Listed below are 6 crystals that contain barium with their elastic constant C11 and effective electron mass. All values were computed with WC using SIESTA.

```
crystal,C11 (GPa),electron mass (mₑ)
BaAu2O2 (I4_1/amd),103,0.321
BaLi2O2 (I4_1/amd),108,0.410
Ba2CaB2O6 (R-3m),169,0.487
Ba2ZrPbO6 (P4/mmm),243,0.277
Ba2TiPbO6 (Fm-3m),283,0.358
BaSrHf2O6 (Fm-3m),366,0.451
```

Within this set, the elastic constant C11 does not follow the effective electron mass in any recognizable way. The highest elastic constant C11 in the table belongs to BaSrHf2O6 (366 GPa), the lowest to BaAu2O2 (103 GPa).